The following table holds the band gap, formation energy and mean nearest-neighbour distance of 14 crystals that contain antimony. The values come from calculations in the unnamed code with HSE06. The mean atomic mass requires no calculation. It is fixed by the formula.

| crystal | band gap (eV) | mean atomic mass (u) | formation energy (eV/atom) | mean nearest-neighbour distance (Å) |
|---|---|---|---|---|
| In2Au2SnSb (P-4m2) | 0.0 | 144 | −0.1284 | 2.8845 |
| GaIn2SbAs2 (P3m1) | 0.0 | 95 | −0.2671 | 2.6256 |
| Sr2MgSb2 (Cmc2_1) | 1.4 | 89 | −1.0701 | 3.0499 |
| Ga4SbAs4N (R3m) | 0.4 | 71 | −0.1777 | 2.3478 |
| GaAlSb2 (I-42d) | 1.4 | 85 | −0.2668 | 2.6628 |
| In2Au2PdSb (R3m) | 0.0 | 142 | −0.2065 | 2.7309 |
| GeSb (Pmna) | 0.0 | 97 | 0.3101 | 2.8373 |
| Zn3Al3SbAs2Se3 (Cm) | 1.9 | 65 | −0.6812 | 2.4618 |
| Ga5In3Sb8 (I-4m2) | 0.4 | 104 | −0.2258 | 2.6970 |
| Ni4Sn2BiSb (I4/mmm) | 0.0 | 100 | 0.0843 | 2.5918 |
| In2Ni2SnSb (P-4m2) | 0.0 | 98 | −0.2135 | 2.6699 |
| Sr2AgSbO6 (I4/m) | 2.2 | 50 | −1.6799 | 2.1054 |
| ZrNi2Sb (P6_3/mmc) | 0.0 | 83 | −0.6783 | 2.5883 |
| SnSb (Pmna) | 0.0 | 120 | 0.1394 | 3.0388 |

The formation energy is highest for GeSb, at 0.3101 eV/atom, and lowest for Sr2AgSbO6, at −1.6799 eV/atom. In most cases, a higher formation energy goes with a smaller band gap.

Compared with GaIn2SbAs2, Ga4SbAs4N has a higher formation energy (−0.1777 eV/atom against −0.2671 eV/atom) but a band gap that is larger (0.4 eV against 0.0 eV). This pair runs against the tendency. The formation energy of Zn3Al3SbAs2Se3, −0.6812 eV/atom, is close to that of ZrNi2Sb, −0.6783 eV/atom. Their band gaps differ clearly: 1.9 eV against 0.0 eV. Splitting the table gives 4 crystals that contain tin, with a mean formation energy of −0.0295 eV/atom. The other crystals average −0.4943 eV/atom.